Mean nearest-neighbour distance and density of crystals that contain oxygen

For 12 crystals that contain oxygen, the table gives the mean nearest-neighbour distance and density. These values come from calculations with rev-vdW-DF2, carried out in Quantum ESPRESSO. The column for mean atomic mass is determined by the formula alone, not by the calculations.

\begin{tabular}{lrrrr}
\hline
crystal & structure & mean nearest-neighbour distance (Å) & mean atomic mass (u) & density (g/cm³) \\
\hline
MgH2O2 & P-3m1 & 1.2075 & 12 & 2.384 \\
SnO & rock salt & 2.5450 & 67 & 6.785 \\
MgHf2GeO6 & R3 & 2.0668 & 55 & 7.402 \\
Ga2Cd2O5 & P-3m1 & 2.1292 & 49 & 6.936 \\
GePbO2 & P4/nmm & 2.1776 & 78 & 7.375 \\
PbO & Pbcm & 2.2528 & 112 & 9.380 \\
MgGeO2 & P4/nmm & 2.0545 & 32 & 3.454 \\
Mo4Te3Se3SO & Pm & 2.4665 & 88 & 6.793 \\
ZnO & P4/mmm & 2.0046 & 41 & 4.857 \\
ZnGeO2 & Pmma & 2.0288 & 43 & 4.552 \\
SnO & P4/nmm & 2.2455 & 67 & 6.229 \\
Mg3GeO4 & Cm & 2.0221 & 26 & 3.979 \\
\hline
\end{tabular}

- As a rule, though not a strict one, the crystals with a larger mean nearest-neighbour distance are also those with a higher mean atomic mass.
- SnO (rock salt) does not fit this tendency: its mean nearest-neighbour distance is larger than that of PbO (2.5450 Å against 2.2528 Å), yet its mean atomic mass is lower (67 u against 112 u).
- No crystal in the table exceeds SnO (rock salt) in mean nearest-neighbour distance, which reaches 2.5450 Å there, and none falls below MgH2O2, at 1.2075 Å.
- By mean nearest-neighbour distance alone, PbO (2.2528 Å) and SnO (P4/nmm) (2.2455 Å) are hard to tell apart. Their mean atomic masses, 112 u and 67 u, are clearly different.